### Computed band gap and Poisson's ratio for crystals that contain oxygen

The table collects r2SCAN+SOC results from the unnamed code for the band gap and Poisson's ratio of 6 crystals that contain oxygen.

<table>
<tr><th>crystal</th><th>band gap (eV)</th><th>Poisson's ratio</th></tr>
<tr><td>WO3 (ReO3 type)</td><td>0.748</td><td>0.27</td></tr>
<tr><td>SrTaNO2 (C2/m)</td><td>1.385</td><td>0.26</td></tr>
<tr><td>TcO3 (ReO3 type)</td><td>0.000</td><td>0.27</td></tr>
<tr><td>ReO3 (ReO3 type)</td><td>0.000</td><td>0.28</td></tr>
<tr><td>TiSiO4 (C2)</td><td>4.122</td><td>0.08</td></tr>
<tr><td>SrTaNO2 (Pmc2_1)</td><td>1.538</td><td>0.26</td></tr>
</table>

The Poisson's ratio mostly decreases as the band gap increases: a larger band gap usually comes with a lower Poisson's ratio. Of all crystals listed, ReO3 shows the highest Poisson's ratio, at 0.28, while TiSiO4 shows the lowest, at 0.08.